This table collects the density, density of states near the Fermi level, lattice parameter c and volume per atom of 10 crystals of the WC type. The values come from rSCAN calculations carried out in GPAW 26.7.0.

<table>
<tr><th>crystal</th><th>density (g/cm³)</th><th>DOS within 0.2 eV of the Fermi level (states/eV per atom)</th><th>c (Å)</th><th>volume per atom (Å³)</th></tr>
<tr><td>NbN</td><td>8.3</td><td>0.09</td><td>2.866</td><td>10.8</td></tr>
<tr><td>TaAs</td><td>12.2</td><td>0.14</td><td>3.451</td><td>17.3</td></tr>
<tr><td>NbAs</td><td>8.0</td><td>0.19</td><td>3.454</td><td>17.5</td></tr>
<tr><td>CrC</td><td>6.5</td><td>0.30</td><td>2.603</td><td>8.2</td></tr>
<tr><td>GaP</td><td>4.8</td><td>0.35</td><td>3.110</td><td>17.4</td></tr>
<tr><td>TaAl</td><td>10.1</td><td>0.43</td><td>4.615</td><td>17.1</td></tr>
<tr><td>WN</td><td>16.2</td><td>0.50</td><td>2.890</td><td>10.1</td></tr>
<tr><td>PbBi</td><td>11.0</td><td>0.55</td><td>6.039</td><td>31.4</td></tr>
<tr><td>NbC</td><td>7.6</td><td>0.78</td><td>2.856</td><td>11.5</td></tr>
<tr><td>TiAl</td><td>3.8</td><td>1.17</td><td>4.621</td><td>16.5</td></tr>
</table>

The lattice parameter c ranges from 2.603 Å for CrC to 6.039 Å for PbBi. Where the volume per atom is larger, the lattice parameter c is mostly larger too. An exception is GaP. With a larger volume per atom than TiAl (17.4 Å³ and 16.5 Å³), it has the smaller lattice parameter c (3.110 Å and 4.621 Å). Likewise, the volume per atom of NbC is larger than that of WN (11.5 Å³ against 10.1 Å³), but its lattice parameter c, at 2.856 Å, is smaller than that of WN (2.890 Å). With almost equal volumes per atom, 17.4 Å³ for GaP and 17.1 Å³ for TaAl, the two crystals still differ markedly in lattice parameter c: 3.110 Å against 4.615 Å.